## Crystals of space group P-4m2: mean nearest-neighbour distance, effective hole mass, minimum direct gap and effective electron mass

For 8 crystals of space group P-4m2, the mean nearest-neighbour distance, effective hole mass, minimum direct gap and effective electron mass were calculated with PBE in VASP and are given in the table.

```
crystal    mean nearest-neighbour distance (Å)  hole mass (mₑ)  minimum direct gap (eV)  electron mass (mₑ)
ZnCdSe2                                  2.546            0.17                      0.7                 0.1
GeSnC14                                  1.672            0.37                      1.9                 0.4
ZrHf3S8                                  2.535            0.39                      0.7                 0.5
ZrHfS4                                   2.541            0.40                      0.9                 0.5
LuZnAlC2                                 2.198            0.57                      1.0                 0.4
MgZn5O6                                  1.996            0.57                      0.9                 0.2
ZrHf2GeO8                                2.014            1.34                      1.1                 0.4
HfSnO4                                   2.050            1.86                      1.9                 0.3
```

Mean nearest-neighbour distance ranges from 1.672 Å for GeSnC14 to 2.546 Å for ZnCdSe2. Minimum direct gap and mean nearest-neighbour distance tend to move in opposite directions in this table. HfSnO4 goes against this: its minimum direct gap is larger than that of MgZn5O6 (1.9 eV against 0.9 eV), yet its mean nearest-neighbour distance is larger (2.050 Å against 1.996 Å).